Crystals of space group I4_1md with their computed density and volume per atom

For 13 crystals of space group I4_1md, the table gives the density and volume per atom. These are calculated values, obtained with CHGNet 0.3.0 in the chgnet package. The mean atomic mass is not a calculated result. It follows directly from the chemical formula.

```
crystal,density (g/cm³),mean atomic mass (u),volume per atom (Å³)
TaAs,12.0,127.9,17.642
MoAs,8.6,85.4,16.539
WAs,13.0,129.4,16.481
NbP,6.4,61.9,16.163
MoP,7.2,63.5,14.568
WP,12.3,107.4,14.466
HfTiO4,6.9,48.4,11.696
VSnO4,5.6,38.9,11.524
TaCrO4,7.3,49.5,11.317
TaAlO4,7.1,45.3,10.600
HfSiO4,7.2,45.1,10.348
VMnN,6.4,40.0,10.345
SiGeO4,5.1,27.5,8.854
```

Of all entries, TaAs has the largest volume per atom (17.642 Å³) and SiGeO4 has the smallest volume per atom (8.854 Å³). The volume per atom mostly follows the mean atomic mass. Crystals whose mean atomic mass is higher generally show a larger volume per atom. A case that breaks the pattern is WP. Its mean atomic mass of 107.4 u is higher than the 61.9 u of NbP, and yet its volume per atom, at 14.466 Å³, is smaller than the 16.163 Å³ of NbP. Averaged over the 3 crystals that contain arsenic, the volume per atom is 16.887 Å³, compared with 11.988 Å³ for the rest.